For 10 crystals that contain chromium, I calculated the volume per atom, degree of spin polarisation near the Fermi level and maximum atomic spin moment with PBE, using Quantum ESPRESSO 7.5. The values are collected below.

| crystal | volume per atom (Å³) | degree of spin polarisation (%) | max. spin moment of an atom (μB) |
|---|---|---|---|
| MnCrTe2 (P4/mmm) | 23.767 | 28 | 4.26 |
| CrTe (rock salt) | 23.560 | 92 | 3.76 |
| CrSb (NiAs type) | 20.584 | 34 | 2.85 |
| NbCrCN (P4/mmm) | 10.229 | 6 | 2.22 |
| V3CrO6 (R3) | 9.919 | 3 | 2.10 |
| HfTiCrN3 (Imm2) | 10.197 | 22 | 2.10 |
| CrSbPO (P4/nmm) | 16.285 | 11 | 1.89 |
| MgCrO3 (cubic perovskite) | 10.347 | 96 | 1.55 |
| MnCrSi2 (P2_1) | 11.920 | 0 | 1.25 |
| NbCrMo2N4 (P2/m) | 9.844 | 2 | 0.73 |

Of the crystals listed, MnCrTe2 has the largest volume per atom, at 23.767 Å³, while NbCrMo2N4 has the smallest, at 9.844 Å³. There is a general tendency for the volume per atom to be larger in crystals whose maximum atomic spin moment is larger, with some departures. One departure from the trend: V3CrO6 has a larger maximum atomic spin moment than MnCrSi2 (2.10 μB versus 1.25 μB), while its volume per atom is smaller (9.919 Å³ versus 11.920 Å³). Averaged over the 3 crystals that contain nitrogen, the volume per atom is 10.090 Å³. For the rest of the table the mean is 16.626 Å³.